### Values of mean nearest-neighbour distance and effective electron mass for sheets that contain iodine

For 15 sheets that contain iodine, the mean nearest-neighbour distance and effective electron mass were computed with PBE using GPAW, and the results are given in the table.

| crystal | mean nearest-neighbour distance (Å) | electron mass (mₑ) |
|---|---|---|
| Cd2PI | 2.630 | 0.12 |
| GeI2 | 3.034 | 0.24 |
| InI | 3.239 | 0.24 |
| GeSnI4 | 3.078 | 0.26 |
| LaLuGeI2 | 3.061 | 0.26 |
| SnI2 | 3.221 | 0.27 |
| PbI2 | 3.275 | 0.28 |
| TlI | 3.329 | 0.29 |
| PI3 | 2.805 | 0.45 |
| AsI3 | 2.894 | 0.47 |
| SbI3 | 3.059 | 0.49 |
| BiI3 | 3.120 | 0.52 |
| YI3 | 3.043 | 1.36 |
| LuBiI6 | 3.016 | 2.00 |
| YBiI6 | 3.055 | 2.52 |

No clear relation between the effective electron mass and the mean nearest-neighbour distance is apparent in this table. At 3.329 Å, TlI has the largest mean nearest-neighbour distance in the table, and Cd2PI, at 2.630 Å, has the smallest.